Calculations with r2SCAN in VASP gave the band gap, electron affinity and ionisation energy of 14 films with (100) faces, which are collected in the table.

| crystal | crystal structure | film | band gap (eV) | electron affinity (eV) | ionisation energy (eV) |
|---|---|---|---|---|---|
| AlGa2Sb3(100) | I-4m2 | 8.8 Å | 0.9 | 3.992 | 4.9 |
| B2Te5(100) | I4/m | 7.6 Å | 1.0 | 4.063 | 5.1 |
| GaAlAs2(100) | Pmn2_1 | 10.1 Å | 1.1 | 4.278 | 5.4 |
| In5Sb3P2(100) | Imm2 | 8.9 Å | 1.3 | 3.746 | 5.0 |
| SnPbTeSe(100) | P4/nmm | 4.4 Å | 1.3 | 3.460 | 4.8 |
| ZrSO(100) | P4/nmm | 9.0 Å | 1.9 | 4.239 | 6.2 |
| GeSiC2(100) | P-4m2 | 7.9 Å, H-capped | 2.5 | 2.431 | 4.9 |
| ZnCd2Te3(100) | Imm2 | 4.5 Å | 2.5 | 3.131 | 5.6 |
| BaLi2GeS4(100) | I-42m | 13.4 Å | 2.6 | 3.742 | 6.4 |
| MgZn4S5(100) | Imm2 | 3.8 Å | 3.5 | 2.946 | 6.5 |
| TiGeO4(100) | I-4m2 | 3.7 Å | 4.0 | 4.479 | 8.5 |
| SrZrO3(100) | Pnma | 8.7 Å | 4.0 | 2.015 | 6.1 |
| Sc2O3(100) | C2/m | 22.5 Å | 4.3 | 2.512 | 6.8 |
| Al2O3(100) | C2/m | 17.4 Å | 5.2 | 1.881 | 7.1 |

In general, the band gap is larger where the ionisation energy is higher. Against the tendency, GaAlAs2(100) shows a higher ionisation energy than GeSiC2(100) (5.4 eV against 4.9 eV) together with a smaller band gap (1.1 eV against 2.5 eV).

The tendency is broken by B2Te5(100) and SnPbTeSe(100) as well. The ionisation energy is higher for B2Te5(100) (5.1 eV) than for SnPbTeSe(100) (4.8 eV), while the band gap of B2Te5(100) (1.0 eV) is smaller than the band gap of SnPbTeSe(100) (1.3 eV). The mean band gap is 3.9 eV among the 5 crystals that contain oxygen and 1.9 eV among the remainder.